Films that contain oxygen: density of states near the Fermi level and work function

Calculations with PBE in GPAW 26.7.0 gave the density of states near the Fermi level and work function of 17 films that contain oxygen, which are listed in the table. The structures used here had first been relaxed with PBEsol.

| crystal | crystal structure | film | DOS within 0.2 eV of the Fermi level (states/eV per atom) | work function (eV) |
|---|---|---|---|---|
| AlInCO(11-20) | P3m1 | 5.1 Å | 0.33 | 4.2 |
| V2CO(11-20) | R-3m | 7.3 Å | 0.84 | 3.9 |
| IrMoO5(110) | Amm2 | 6.8 Å | 0.34 | 6.4 |
| CuSnO2(100) | I4mm | 7.7 Å | 0.48 | 4.8 |
| Mg2ZnFeO4(110) | – | 8 Å, Fe at the surface | 0.45 | 2.6 |
| TiO(010) | C2/m | 8.3 Å | 0.40 | 2.8 |
| TiIrO4(100) | Cmmm | 9.6 Å | 0.62 | 5.9 |
| CuO(101) | P4_2/mmc | 7.6 Å | 0.68 | 4.9 |
| Ti3Nb3Se2O10(100) | – | 10 Å, Se at the surface | 0.50 | 5.1 |
| AuO2(001) | I4_1/amd | 11.8 Å | 0.89 | 5.7 |
| HfWO4(101) | P4/mmm | 5.7 Å | 0.64 | 3.9 |
| RuO2(001) | rutile | 9.3 Å | 0.43 | 4.4 |
| IrO2(001) | Pa-3 | 7.3 Å | 0.71 | 5.5 |
| Ti2O(11-20) | CdI2 type | 7.4 Å | 0.87 | 3.2 |
| Ge5Te2O8(100) | – | 11 Å, Te at the surface | 0.22 | 5.1 |
| Ta2Se2O3(010) | – | 13 Å, Se at the surface | 0.38 | 4.2 |
| Ta2S2O3(010) | – | 13 Å, S at the surface | 0.28 | 4.3 |

IrMoO5(110) came out with the largest work function (6.4 eV), while Mg2ZnFeO4(110) had the smallest (2.6 eV). Across these crystals, the work function and the density of states near the Fermi level varied without any clear relation to each other. The mean work function was 5.9 eV for the 3 crystals that contain iridium and 4.2 eV for the rest.